Computed Young's modulus and elastic constant C11 for crystals of two elements

Listed below are the Young's modulus and elastic constant C11 of 13 crystals of two elements, as calculated with rVV10 in Quantum ESPRESSO.

| crystal | structure | Young's modulus (GPa) | C11 (GPa) |
|---|---|---|---|
| Li3Bi | Fm-3m | 49.91 | 39 |
| LaMg | CsCl type | 53.95 | 49 |
| LaIn | CsCl type | 54.36 | 62 |
| MgS | zinc blende | 53.84 | 72 |
| MoTe2 | P6_3/mmc | 64.96 | 110 |
| MoS2 | P6_3/mmc | 90.05 | 206 |
| InN | rock salt | 228.86 | 239 |
| ZrSi | rock salt | 121.65 | 260 |
| ZrAs | rock salt | 143.77 | 274 |
| MgO | rock salt | 284.29 | 275 |
| AlRh | CsCl type | 227.88 | 276 |
| ScN | rock salt | 368.94 | 387 |
| AlN | P-6m2 | 123.62 | 416 |

At the top end of the Young's modulus range stands ScN with 368.94 GPa. The bottom end is Li3Bi with 49.91 GPa. Across the table, a higher elastic constant C11 is mostly found in crystals whose Young's modulus is higher. Against this tendency, InN has a higher Young's modulus than AlN (228.86 GPa against 123.62 GPa) but a lower elastic constant C11 (239 GPa against 416 GPa). Of the entries, 3 contain nitrogen. Their mean Young's modulus is 240.47 GPa, while the remaining crystals average 114.47 GPa. ZrSi and AlN have nearly the same Young's modulus (121.65 GPa and 123.62 GPa) but clearly different elastic constant C11: 260 GPa against 416 GPa.